Crystals of three elements: Debye temperature and volume per atom

This section reports calculated values of the Debye temperature and volume per atom for 8 crystals of three elements. All calculations were carried out in SIESTA at the PBEsol level.

```
crystal,structure,elastic Debye temperature (K),volume per atom (Å³)
HfCrMo2,P2/m,345.92,15.506
Si4Ge3C,P-43m,509.93,18.185
Mg2TeSe,R-3m,325.47,23.375
K2PtCl6,Fm-3m,189.47,24.985
ZnHgSe2,Cm,163.44,25.975
Na3BiSe4,I-43m,150.40,26.064
MgHgSe2,P6_3mc,166.09,28.275
CaMg2Bi2,P-3m1,222.03,29.821
```

The crystals CaMg2Bi2 and HfCrMo2 mark the two ends of the range in volume per atom, with 29.821 Å³ and 15.506 Å³, respectively. In general, the Debye temperature is lower where the volume per atom is larger.

Against this tendency, CaMg2Bi2 has a larger volume per atom than ZnHgSe2 (29.821 Å³ and 25.975 Å³) but a higher Debye temperature (222.03 K and 163.44 K). A comparison of group means shows that the 3 crystals that contain magnesium average 27.157 Å³ in volume per atom, and the others 22.143 Å³.